Calculated formation energy, volume per atom and net spin moment per atom of crystals that contain nickel

For 12 crystals that contain nickel, I ran PBE+U calculations in VASP 6.6.1 and collected the formation energy, volume per atom and net spin moment per atom in the table below. The mean atomic mass follows from the formula alone and was not computed.

```
crystal       structure  formation energy (eV/atom)  volume per atom (Å³)  mean atomic mass (u)  net moment per atom (μB)
Li2Ni3O3F2       I4/mmm                       -1.99                   9.1                  27.6                     0.000
Li2Ni3WO8        P6_3mc                       -1.70                  10.3                  35.8                     0.286
Li5NiSi2O8           C2                       -2.51                  10.7                  17.3                     0.188
V3Cd2NiO8           P-1                       -2.04                  12.2                  40.3                     0.500
Sr2Ni3F10          C2/m                       -3.06                  12.8                  36.1                     0.000
NiBiAsO5            P-1                       -1.65                  13.7                  52.8                     0.000
RbBe3NiF9         P-6c2                       -3.27                  13.7                  24.4                     0.143
Na6Ni5Ag2O10         Cm                       -1.13                  13.9                  35.1                     0.348
Ni2TeSe2O8         C2/c                       -1.33                  14.7                  40.8                     0.000
Na6Ni2O5       P4_2/mnm                       -1.31                  15.2                  25.8                     0.000
K2Ni3Se4O12        C2/m                       -1.46                  15.6                  36.3                     0.095
NiSb2F12          I-42d                       -2.56                  16.1                  35.3                     0.133
```

Sorting by net spin moment per atom does not put the volume per atom in any recognizable order.